Below are the shortest interatomic distances of 14 crystals that contain gold. They were calculated with PBEsol. The program was the unnamed code. The formula of each crystal gives its mean atomic mass. No calculation is involved in that value.

```
crystal    structure  mean atomic mass (u)  shortest distance (Å)
Be5Au          F-43m                  40.3                   2.14
NaAuO2          C2/m                  63.0                   2.01
Al2Au          Fm-3m                  83.6                   2.60
Cu3Au     Cu3Au type                  96.9                   2.63
MgAu       CsCl type                 110.6                   2.82
AlAu       CsCl type                 112.0                   2.75
Ga2Au           Pnma                 112.1                   2.54
TiAu       CsCl type                 122.4                   2.79
Sn4Au           Ccce                 134.4                   2.86
In2Au          Fm-3m                 142.2                   2.83
MnAu2         I4/mmm                 149.6                   2.74
TiAu4           I4/m                 167.1                   2.78
BiAu2    cubic Laves                 201.0                   2.81
Pb2Au         I4/mcm                 203.8                   2.84
```

The largest shortest interatomic distance belongs to Sn4Au. The smallest shortest interatomic distance belongs to NaAuO2. In most cases, the crystal with the higher mean atomic mass also has the larger shortest interatomic distance. Compare MnAu2 with MgAu. The mean atomic mass is higher for MnAu2 (149.6 u against 110.6 u). The shortest interatomic distance is smaller for MnAu2 (2.74 Å against 2.82 Å). This runs against the tendency.